# Results for crystals that contain gallium: minimum optical phonon frequency and formation energy

For this sheet I ran PET-OMat-S+D3(BJ) calculations in UPET 0.3.1 on 7 crystals that contain gallium. The table gives the resulting minimum optical phonon frequency and formation energy.

| crystal | structure | min. optical phonon at Γ (cm⁻¹) | formation energy (eV/atom) |
|---|---|---|---|
| Ga2Sb2Te3S3 | Cm | 23.9 | -0.32 |
| GaIn2As3 | P3m1 | 36.0 | -0.18 |
| Ga4As3P | R3m | 46.3 | -0.31 |
| Al4GaSb4As | Cm | 48.8 | -0.12 |
| Ga8Se5S3 | P3m1 | 14.1 | -0.61 |
| Ga3In3Te4Se2 | Cm | 34.0 | -0.34 |
| GaInSe2 | P6_3mc | 18.1 | -0.50 |

Crystals with a higher minimum optical phonon frequency mostly have a higher formation energy as well. One counterexample is Ga4As3P compared with GaIn2As3. Its minimum optical phonon frequency is higher (46.3 cm⁻¹ versus 36.0 cm⁻¹), while its formation energy is lower (-0.31 eV/atom versus -0.18 eV/atom).

Some of these crystals exist only on paper, and calculations like mine do not show which of them can be made.